Here you will find 15 point defects in crystals that contain hafnium with their density of states near the Fermi level and defect formation energy, each value calculated using PBEsol as implemented in Quantum ESPRESSO 7.5.

| crystal | crystal structure | defect | DOS within 0.4 eV of the Fermi level (states/eV per atom) | defect formation energy (eV) |
|---|---|---|---|---|
| HfTiCN | P4/mmm | N-on-C antisite, −1% biaxial strain in the (001) plane, cell of 32 atoms | 0.285 | −1.829 |
| Hf4AlGaN2 | P-6m2 | Ga-on-Al antisite, cell of 32 atoms | 0.320 | −0.188 |
| Zr3HfCN3 | R3m | Hf-on-Zr antisite (site 3 of 3), cell of 32 atoms | 0.264 | −0.077 |
| Hf2NbN3 | Immm | H interstitial, cell of 31 atoms | 0.293 | 1.476 |
| HfZn2 | cubic Laves | Zn vacancy, cell of 23 atoms | 0.944 | 1.838 |
| HfVN2 | P-6m2 | V vacancy, +2.4% biaxial strain in the (0001) plane, cell of 35 atoms | 0.432 | 2.395 |
| Zr2Hf3N5 | R-3m | Zr vacancy, cell of 29 atoms | 0.259 | 2.960 |
| Zr2HfTiN4 | I4/mmm | N vacancy (next to 2 Hf, 2 Ti and 2 Zr), cell of 31 atoms | 0.381 | 3.271 |
| ZrHfCN | R3m | N vacancy, cell of 27 atoms | 0.232 | 3.276 |
| HfTi2N3 | P-3m1 | N vacancy (next to 3 Hf and 3 Ti), cell of 23 atoms | 0.401 | 3.313 |
| HfTa4C5 | C2/m | N interstitial, cell of 31 atoms | 0.269 | 3.568 |
| Hf2TiN3 | I4/mmm | N vacancy (next to 5 Hf and 1 Ti), cell of 29 atoms | 0.371 | 3.631 |
| Zr2HfN3 | Cmcm | N vacancy (next to 3 Hf and 3 Zr), cell of 23 atoms | 0.348 | 3.645 |
| Hf2TiSi6 | C222 | Hf vacancy, cell of 35 atoms | 0.434 | 4.239 |
| HfNbCN | P-6m2 | Hf vacancy, cell of 31 atoms | 0.259 | 5.332 |

Of all entries, the Hf vacancy in HfNbCN has the highest defect formation energy (5.332 eV) and the N-on-C antisite in HfTiCN has the lowest defect formation energy (−1.829 eV). If you sort the entries by density of states near the Fermi level, the defect formation energy does not follow any clear pattern. A similar density of states near the Fermi level does not guarantee a similar defect formation energy. Compare the Hf-on-Zr antisite in Zr3HfCN3 (0.264 states/eV per atom, −0.077 eV) with the Hf vacancy in HfNbCN (0.259 states/eV per atom, 5.332 eV). Only neutral defects are considered, and the energies assume atoms are exchanged with the pure elements.